# Computed values of density and mean nearest-neighbour distance in crystals of space group Fm-3m

UPET 0.3.1 was used with PET-OMat-S to calculate density and mean nearest-neighbour distance. The calculations cover 13 crystals of space group Fm-3m. The table below gives the results. Unlike the other values, the mean atomic mass requires no calculation. The formula determines it.

\begin{tabular}{lrrr}
\hline
crystal & density (g/cm³) & mean nearest-neighbour distance (Å) & mean atomic mass (u) \\
\hline
Rb2TeI6 & 4.13 & 3.2449 & 118 \\
CsTlCl3 & 4.05 & 2.9522 & 89 \\
TiTa3 & 13.64 & 2.8582 & 148 \\
Na3YCl6 & 2.06 & 2.8500 & 37 \\
GaOs3 & 18.21 & 2.6669 & 160 \\
AlOs3 & 17.19 & 2.6568 & 149 \\
K2WCl6 & 3.09 & 2.6509 & 53 \\
Sr2ZrSnO6 & 5.63 & 2.2376 & 48 \\
Sr2ZrTiO6 & 5.11 & 2.1622 & 41 \\
Sr2MgMoO6 & 5.12 & 2.1180 & 39 \\
ZrCoF6 & 3.25 & 2.0267 & 33 \\
MgZrF6 & 2.91 & 2.0097 & 29 \\
K2PtH6 & 3.36 & 1.9351 & 31 \\
\hline
\end{tabular}

Crystals with a larger mean nearest-neighbour distance mostly have a higher mean atomic mass as well. Rb2TeI6 and GaOs3 are an example of an exception. Although the mean nearest-neighbour distance of Rb2TeI6 is larger, at 3.2449 Å against 2.6669 Å, its mean atomic mass is lower, at 118 u against 160 u.

The mean nearest-neighbour distance ranges from 1.9351 Å for K2PtH6 to 3.2449 Å for Rb2TeI6. AlOs3 and K2WCl6 stand close together in mean nearest-neighbour distance, at 2.6568 Å and 2.6509 Å. In mean atomic mass they are clearly apart, at 149 u and 53 u.